Data on crystals that contain indium: effective electron mass, effective hole mass and volume per atom

This table gives effective electron mass, effective hole mass and volume per atom for 8 crystals that contain indium. They were computed in CP2K at the rev-vdW-DF2 level.

| crystal | electron mass (mₑ) | hole mass (mₑ) | volume per atom (Å³) |
|---|---|---|---|
| Al4GaInAs6 (C222) | 0.07 | 0.16 | 24.496 |
| InAlN2 (R3m) | 0.11 | 0.29 | 13.219 |
| ZnAlInSe4 (I-4) | 0.14 | 0.31 | 25.801 |
| YInN2 (R-3m) | 0.16 | 0.43 | 13.841 |
| AlGaInN3 (P2_1) | 0.18 | 0.51 | 12.606 |
| Sc6Al3GaIn2N12 (P-1) | 0.48 | 0.69 | 10.832 |
| InAlN2 (P3m1) | 0.12 | 0.71 | 13.265 |
| VIn2PO8 (Amm2) | 0.50 | 1.69 | 13.116 |

The effective hole mass and the effective electron mass tend to rise together: a larger effective hole mass usually goes with a larger effective electron mass. The tendency does not hold for InAlN2 (P3m1) and YInN2. Although the effective hole mass of InAlN2 (P3m1), 0.71 mₑ, is larger than that of YInN2, 0.43 mₑ, its effective electron mass of 0.12 mₑ is smaller than the 0.16 mₑ of YInN2. VIn2PO8 has the largest effective electron mass, 0.50 mₑ, while Al4GaInAs6 has the smallest, 0.07 mₑ.